The table gives calculated electron affinity, band gap and ionisation energy for 18 films that contain indium. The calculations were done in SIESTA 5.4.2 at the LDA level. All crystal structures come from an earlier relaxation with PBE.

<table>
<tr><th>crystal</th><th>crystal structure</th><th>film</th><th>electron affinity (eV)</th><th>band gap (eV)</th><th>ionisation energy (eV)</th></tr>
<tr><td>InGaZnO4(11-20)</td><td>R3m</td><td>6.7 Å</td><td>5.17</td><td>1.525</td><td>6.69</td></tr>
<tr><td>AlInS3(11-20)</td><td>R3c</td><td>12.7 Å</td><td>5.12</td><td>1.315</td><td>6.44</td></tr>
<tr><td>ScInO3(11-20)</td><td>R3c</td><td>10.9 Å</td><td>4.94</td><td>1.882</td><td>6.82</td></tr>
<tr><td>Ga2In3AsP4(11-20)</td><td>R3m</td><td>6.2 Å</td><td>4.74</td><td>0.583</td><td>5.32</td></tr>
<tr><td>MgGaInO4(11-20)</td><td>R3m</td><td>6.8 Å</td><td>4.73</td><td>1.578</td><td>6.31</td></tr>
<tr><td>Al2InSb3(11-20)</td><td>P3m1</td><td>6.7 Å</td><td>4.72</td><td>0.186</td><td>4.91</td></tr>
<tr><td>GaInSbAs(11-20)</td><td>R3m</td><td>6.6 Å</td><td>4.70</td><td>0.216</td><td>4.91</td></tr>
<tr><td>Al2GaInN4(010)</td><td>Cm</td><td>4.9 Å</td><td>4.58</td><td>0.950</td><td>5.53</td></tr>
<tr><td>InAlN2(11-20)</td><td>P3m1</td><td>6.7 Å</td><td>4.48</td><td>1.160</td><td>5.64</td></tr>
<tr><td>In5Sb2As3(100)</td><td>Imm2</td><td>6.8 Å</td><td>4.48</td><td>0.465</td><td>4.94</td></tr>
<tr><td>GaIn2As3(11-20)</td><td>P3m1</td><td>10.7 Å</td><td>4.42</td><td>0.628</td><td>5.05</td></tr>
<tr><td>Al2InN3(11-20)</td><td>P3m1</td><td>6.5 Å</td><td>4.31</td><td>1.261</td><td>5.57</td></tr>
<tr><td>InSb(11-20)</td><td>wurtzite</td><td>7.0 Å</td><td>4.27</td><td>0.738</td><td>5.01</td></tr>
<tr><td>AlGaInSb3(11-20)</td><td>P3m1</td><td>9.0 Å</td><td>4.00</td><td>0.769</td><td>4.77</td></tr>
<tr><td>ScInN2(001)</td><td>–</td><td>9 Å, In at the surface</td><td>3.99</td><td>0.346</td><td>4.33</td></tr>
<tr><td>InAlSb2(11-20)</td><td>R3m</td><td>9.1 Å</td><td>3.96</td><td>0.879</td><td>4.84</td></tr>
<tr><td>Y2ScInN4(100)</td><td>I4/mmm</td><td>11.9 Å</td><td>3.32</td><td>0.254</td><td>3.57</td></tr>
<tr><td>Sc3InN4(110)</td><td>P4/mmm</td><td>6.8 Å</td><td>3.07</td><td>1.042</td><td>4.11</td></tr>
</table>

InGaZnO4(11-20) comes out with the largest electron affinity in the table, 5.17 eV, while Sc3InN4(110) has the smallest, 3.07 eV. Most of the time, the crystals whose electron affinity is larger are also the ones whose ionisation energy is higher. Al2InSb3(11-20) and Al2InN3(11-20) depart from this pattern. The electron affinity is larger for Al2InSb3(11-20) (4.72 eV) than for Al2InN3(11-20) (4.31 eV), yet the ionisation energy of Al2InSb3(11-20), at 4.91 eV, is lower than the 5.57 eV found for Al2InN3(11-20). The same thing happens with GaInSbAs(11-20) and GaIn2As3(11-20). Even though GaInSbAs(11-20) has the larger electron affinity, at 4.70 eV versus 4.42 eV, its ionisation energy is lower: 4.91 eV for GaInSbAs(11-20) and 5.05 eV for GaIn2As3(11-20). If we only looked at the electron affinity, MgGaInO4(11-20) and Al2InSb3(11-20) would seem alike (4.73 eV and 4.72 eV), but the ionisation energy separates them clearly (6.31 eV against 4.91 eV).